**Table of densities of states near the Fermi level for crystals of three elements**

Calculations with PBE in CP2K 2026.2 give the densities of states near the Fermi level of the 19 crystals of three elements listed below. The geometries are those obtained by relaxing each crystal with r2SCAN. Unlike the other columns, the mean atomic mass comes from the chemical formula, not from the calculations.

| crystal | mean atomic mass (u) | DOS within 0.2 eV of the Fermi level (states/eV per atom) |
|---|---|---|
| Ta3WMo2 (Amm2) | 153.1 | 0.685 |
| CsPb4As3 (P4/mmm) | 148.3 | 0.227 |
| In4Au3Sn2 (P-3m1) | 143.1 | 0.352 |
| TiPt6Si2 (P-6) | 141.6 | 0.224 |
| AgAuSn3 (C2) | 132.2 | 0.366 |
| NbPt2Mo5 (P-4m2) | 120.4 | 1.119 |
| Zn3Ga2Ag3 (Pmm2) | 82.4 | 0.216 |
| TiWN (P4/nmm) | 81.9 | 0.856 |
| HfNbSi2 (R-3m) | 81.9 | 0.570 |
| WMo3N4 (C2/m) | 66.0 | 0.434 |
| CaPd2Si2 (I4/mmm) | 61.8 | 0.521 |
| Ru4SiC3 (R3) | 58.5 | 0.534 |
| ZnSn2O3 (P-3m1) | 58.5 | 0.153 |
| Nb2SiC (Pmmn) | 56.5 | 0.545 |
| Nb2RuN3 (P-3m1) | 54.8 | 0.358 |
| NbRuO4 (Cmmm) | 43.0 | 0.665 |
| Mo2P3F3 (Cmmm) | 42.7 | 0.386 |
| ZrTi3N4 (Cmmm) | 36.4 | 0.419 |
| Ti2SiC (Pmmn) | 34.0 | 0.390 |

Knowing the density of states near the Fermi level of a crystal here says little about its mean atomic mass.